Using VASP 6.6.1 at the r2SCAN level, we calculated the work function and surface energy of 8 films with (110) faces that contain silicon. The values are listed below.

```
crystal          crystal structure    film  work function (eV)  surface energy (J/m²)
IrRuSi2(110)                P4/mmm   6.3 Å                5.03                  0.832
PtSi(110)                     Pnma   7.6 Å                4.87                  1.544
NiRu2Si2Ge(110)             P4/mmm   4.2 Å                4.87                  1.271
NiPdSi2(110)                  Pmm2   6.8 Å                4.82                  0.910
TiSiGe(110)                   F222   6.3 Å                4.73                  1.573
WSi2(110)                   I4/mmm  11.3 Å                4.26                  2.426
HfTiSi2Ge2(110)               F222   4.3 Å                4.12                  1.281
TiSi2(110)                    Fddd   4.1 Å                3.82                  2.012
```

As the surface energy becomes higher, the work function mostly becomes smaller, with some exceptions. The trend does not hold everywhere. Compare TiSiGe(110) and HfTiSi2Ge2(110), with a surface energy of 1.573 J/m² and 1.281 J/m² respectively. Although TiSiGe(110) has the higher surface energy, its work function of 4.73 eV is larger than the 4.12 eV found for HfTiSi2Ge2(110). The largest work function here is that of IrRuSi2(110), 5.03 eV, and the smallest is found for TiSi2(110), 3.82 eV.